## Comparing maximum gap near the Fermi level and maximum atomic spin moment across point defects in crystals that contain fluorine

The table gives calculated maximum gap near the Fermi level and maximum atomic spin moment for 11 point defects in crystals that contain fluorine. The calculations were done in VASP 6.6.1 at the LDA level. The geometries were relaxed first, using PBEsol, and then kept fixed for these calculations.

```json
[
  {"crystal": "TlAgGeF6", "crystal structure": "F-43m", "defect": "V-doped, cell of 36 atoms", "max. gap near the Fermi level (eV)": 1.469, "max. spin moment of an atom (μB)": 0.9},
  {"crystal": "PbF2", "crystal structure": "Pnma", "defect": "12.5% In", "max. gap near the Fermi level (eV)": 2.269, "max. spin moment of an atom (μB)": 0.4},
  {"crystal": "Rb4TiPtF12", "crystal structure": "P-3m1", "defect": "F interstitial, cell of 37 atoms", "max. gap near the Fermi level (eV)": 2.460, "max. spin moment of an atom (μB)": 0.2},
  {"crystal": "CsAs4F13", "crystal structure": "I-4", "defect": "F vacancy (site 4 of 4), cell of 35 atoms", "max. gap near the Fermi level (eV)": 2.540, "max. spin moment of an atom (μB)": 0.4},
  {"crystal": "PbClF", "crystal structure": "Pmmn", "defect": "F interstitial, −2% biaxial strain in the (100) plane, cell of 25 atoms", "max. gap near the Fermi level (eV)": 2.696, "max. spin moment of an atom (μB)": 0.3},
  {"crystal": "PaNa3F8", "crystal structure": "I4/mmm", "defect": "12.5% O", "max. gap near the Fermi level (eV)": 3.004, "max. spin moment of an atom (μB)": 0.7},
  {"crystal": "MgF2", "crystal structure": "P4_2/mnm", "defect": "H interstitial, cell of 25 atoms", "max. gap near the Fermi level (eV)": 3.344, "max. spin moment of an atom (μB)": 0.3},
  {"crystal": "CaBrF", "crystal structure": "P4/nmm", "defect": "Br vacancy, cell of 23 atoms", "max. gap near the Fermi level (eV)": 3.459, "max. spin moment of an atom (μB)": 0.1},
  {"crystal": "TiInF4", "crystal structure": "P-43m", "defect": "Ti-on-In antisite, cell of 24 atoms", "max. gap near the Fermi level (eV)": 3.639, "max. spin moment of an atom (μB)": 1.6},
  {"crystal": "SrF2", "crystal structure": "fluorite", "defect": "S-doped, cell of 24 atoms", "max. gap near the Fermi level (eV)": 4.409, "max. spin moment of an atom (μB)": 0.5},
  {"crystal": "AlF3", "crystal structure": "Cmcm", "defect": "Pb-doped, cell of 24 atoms", "max. gap near the Fermi level (eV)": 4.715, "max. spin moment of an atom (μB)": 0.3}
]
```

The maximum gap near the Fermi level ranges from 1.469 eV for V-doped TlAgGeF6 up to 4.715 eV for Pb-doped AlF3. Comparing the maximum atomic spin moment with the maximum gap near the Fermi level does not show a clear pattern for these crystals.